The table lists the defect formation energy and outward shift of the neighbours of 13 point defects in crystals that contain silicon, which we calculate with PET-OMAD-S+D3(BJ) in UPET.

```
crystal     crystal structure                                                defect  defect formation energy (eV)  mean outward shift of neighbours (Å)
SiC               zinc blende                          Si vacancy, cell of 53 atoms                          8.00                                  0.13
Si7SnC8                    Cm            Si vacancy (site 5 of 7), cell of 31 atoms                          7.63                                  0.37
HfPtSi           half-Heusler                          Si vacancy, cell of 23 atoms                          4.37                                  0.06
Si4GeC5                   R3m      Si-on-C antisite (site 3 of 5), cell of 40 atoms                          3.76                                  0.23
MoSi2                  P6_222                          Mo vacancy, cell of 26 atoms                          3.71                                 -0.06
Si5SnC6                    Cm             C vacancy (site 5 of 6), cell of 23 atoms                          3.67                                  0.07
W2MoSi6                  C222                          Mo vacancy, cell of 35 atoms                          3.53                                 -0.08
Si3Ge3N8                 R-3m     Ge-on-Si antisite (6-fold site), cell of 28 atoms                          2.56                                  0.06
RuSi                    P2_13                          Si vacancy, cell of 31 atoms                          2.00                                 -0.04
Si3Ge4Sn3                 R3m  Ge vacancy (next to 3 Ge and 1 Sn), cell of 29 atoms                          1.97                                 -0.38
SiO2                       P1             O vacancy (site 4 of 8), cell of 23 atoms                          1.39                                 -0.22
IrSi                    P2_13                   Ir-on-Si antisite, cell of 32 atoms                          1.34                                  0.03
ZrSi3Ge2N8                 Cc     Si-on-Ge antisite (site 2 of 2), cell of 28 atoms                         -2.51                                 -0.08
```

Crystals with a higher defect formation energy mostly have a larger outward shift of the neighbours as well. One exception involves the Mo vacancy in W2MoSi6 and the Ir-on-Si antisite in IrSi. The defect formation energy of the Mo vacancy in W2MoSi6 is higher (3.53 eV against 1.34 eV), but its outward shift of the neighbours is smaller (-0.08 Å against 0.03 Å).

Each defect is neutral, and its energy counts atoms exchanged with the pure elements.